## Calculated surface energy and mean nearest-neighbour distance of films that contain tin

For 9 films that contain tin, we calculated the surface energy and mean nearest-neighbour distance with rigid-ion Morse as implemented in LAMMPS 22 Jul 2025.

| crystal | crystal structure | film | surface energy (J/m²) | mean nearest-neighbour distance (Å) |
|---|---|---|---|---|
| SnO2(110) | rutile | 10.1 Å | 1.938 | 2.005 |
| Ba2Sn3O8(110) | C2/m | 5.7 Å | 1.092 | 2.091 |
| Zn2SnO4(010) | Pbam | 9.7 Å | 0.925 | 1.951 |
| Mg2Sn3O8(100) | C2/m | 9.9 Å | 0.593 | 1.997 |
| Sr2SnO4(110) | Cmce | 5.2 Å | 1.336 | 2.127 |
| MgSnO3(11-20) | R-3 | 5.2 Å | 1.830 | 1.980 |
| Sr2ZrSnO6(100) | P4/mbm | 8.7 Å | 1.762 | 2.122 |
| TiSnO4(100) | I-4m2 | 7.6 Å | 1.675 | 1.905 |
| Mg2SnO4(100) | Pbam | 13.0 Å | 1.744 | 2.002 |

In this table, the mean nearest-neighbour distance and the surface energy show no clear relation. Despite a similar mean nearest-neighbour distance, 1.997 Å for Mg2Sn3O8(100) and 2.002 Å for Mg2SnO4(100), the two crystals differ clearly in surface energy: 0.593 J/m² against 1.744 J/m².